### Maximum atomic spin moment, maximum gap near the Fermi level and maximum shift of a host atom across a set of point defects in crystals that contain nitrogen

We take 8 point defects in crystals that contain nitrogen and compare their maximum atomic spin moment, maximum gap near the Fermi level and maximum shift of a host atom, calculated with r2SCAN using VASP.

```
crystal     crystal structure                                               defect  max. spin moment of an atom (μB)  max. gap near the Fermi level (eV)  max. shift of a host atom (Å)
Ge3N4                    P31c            N vacancy (site 4 of 4), cell of 27 atoms                               0.1                                1.53                          0.083
Ga3InN4                  P3m1           Ga vacancy (site 3 of 3), cell of 31 atoms                               0.6                                0.35                          0.225
Mg2AlIN2                I-4m2                          I vacancy, cell of 29 atoms                               0.0                                0.61                          0.238
Si3Ge3N8                   R3  N vacancy (next to 1 Ge and 2 Si), cell of 27 atoms                               0.2                                1.11                          0.300
NaNO2                    Imm2                         Na vacancy, cell of 31 atoms                               0.2                                1.52                          0.355
Sr6GaN5              P6_3/mcm                         Sr vacancy, cell of 23 atoms                               0.6                                0.53                          0.429
Al3InN4                 P-43m                          N vacancy, cell of 31 atoms                               0.1                                2.75                          0.445
Si3GeSn2N8                 Pm                     H interstitial, cell of 29 atoms                               0.2                                0.65                          0.521
```

Sorting by maximum shift of a host atom does not put the maximum atomic spin moment in any recognisable order.